**Density and formation energy across crystals of three elements**

The table lists the density and formation energy of 13 crystals of three elements, calculated with PBEsol in VASP.

| crystal | density (g/cm³) | formation energy (eV/atom) |
|---|---|---|
| MgBe2H6 (C222) | 0.93 | −0.04 |
| Si4Ge3C (Amm2) | 3.93 | 0.24 |
| MnBe3Se4 (P-43m) | 4.43 | −0.61 |
| VAgS2 (R3m) | 5.95 | −0.59 |
| VSiGe (P4mm) | 6.27 | −0.36 |
| Li3AuO (Pm-3m) | 6.51 | −1.19 |
| Ga4In3N7 (R3m) | 6.53 | −0.29 |
| Fe4Te3Se (P-6m2) | 8.51 | −0.02 |
| HfTiO2 (P321) | 9.59 | −2.75 |
| NiCu2Ag (P2_1/m) | 9.73 | 0.14 |
| CuWN2 (P6_3/mmc) | 11.78 | −0.07 |
| Hf5NbB4 (P4/m) | 12.30 | −0.54 |
| Co2Ni3Pt3 (P4mm) | 14.81 | −0.01 |

The density ranges from 0.93 g/cm³ for MgBe2H6 to 14.81 g/cm³ for Co2Ni3Pt3. Across these crystals, the formation energy does not follow the density in any clear way. HfTiO2 and NiCu2Ag have nearly the same density (9.59 g/cm³ and 9.73 g/cm³) but clearly different formation energies (−2.75 eV/atom and 0.14 eV/atom).